Computed mean nearest-neighbour distance, density of states near the Fermi level and formation energy for a set of crystals that contain tantalum

Calculations with PBEsol in VASP supply the mean nearest-neighbour distance, density of states near the Fermi level and formation energy of the 7 crystals that contain tantalum gathered in the following table.

```
crystal,mean nearest-neighbour distance (Å),DOS within 0.2 eV of the Fermi level (states/eV per atom),formation energy (eV/atom)
TaNbSi (Ima2),2.5928,0.62,-0.619
TaPt6SiGe (P-6),2.5133,0.33,-0.446
TaGe2 (P6_222),2.6532,0.37,-0.314
TaVCo6 (P-6m2),2.4355,0.93,-0.222
ZrTaCu (I4mm),2.7698,0.94,0.037
Zr2Ta3 (R-3m),2.8657,1.64,0.123
TaNbMo6 (P4/mmm),2.6299,0.76,0.235
```

Crystals with a higher formation energy mostly have a higher density of states near the Fermi level as well. One exception is TaNbMo6: its formation energy is higher than that of ZrTaCu (0.235 eV/atom against 0.037 eV/atom), yet its density of states near the Fermi level, 0.76 states/eV per atom, is lower than that of ZrTaCu, 0.94 states/eV per atom.